Table of band gap and effective electron mass, crystals of three elements

For 8 crystals of three elements, the band gap and effective electron mass were calculated with PBE+D3 in GPAW 26.7.0. The values are given below. Prior to these calculations, all structures had been relaxed with PBEsol. Unlike the other columns, the mean atomic mass is fixed by the formula.

| crystal | structure | mean atomic mass (u) | band gap (eV) | electron mass (mₑ) |
|---|---|---|---|---|
| Si3CO8 | C2 | 18.7 | 6.0 | 0.650 |
| Si3N2O3 | Cmc2_1 | 20.0 | 3.2 | 0.595 |
| Si3SnO8 | C2 | 27.6 | 3.6 | 0.756 |
| Ca3AsCl3 | Pm-3m | 43.1 | 1.8 | 0.435 |
| Ga2InN3 | Cm | 49.4 | 0.7 | 0.094 |
| TlAsO4 | I-4 | 57.2 | 1.7 | 0.522 |
| Ca2SbCl | P3m1 | 59.3 | 1.4 | 0.355 |
| In4AsP3 | Cm | 78.4 | 0.4 | 0.033 |

As a rule, the effective electron mass rises with the band gap in this table. Against the tendency, the effective electron mass of Si3CO8 is smaller than that of Si3SnO8 (0.650 mₑ against 0.756 mₑ), although Si3CO8 has the larger band gap (6.0 eV against 3.6 eV). A mean band gap of 4.3 eV is found for the 3 crystals that contain silicon, against 1.2 eV for the rest.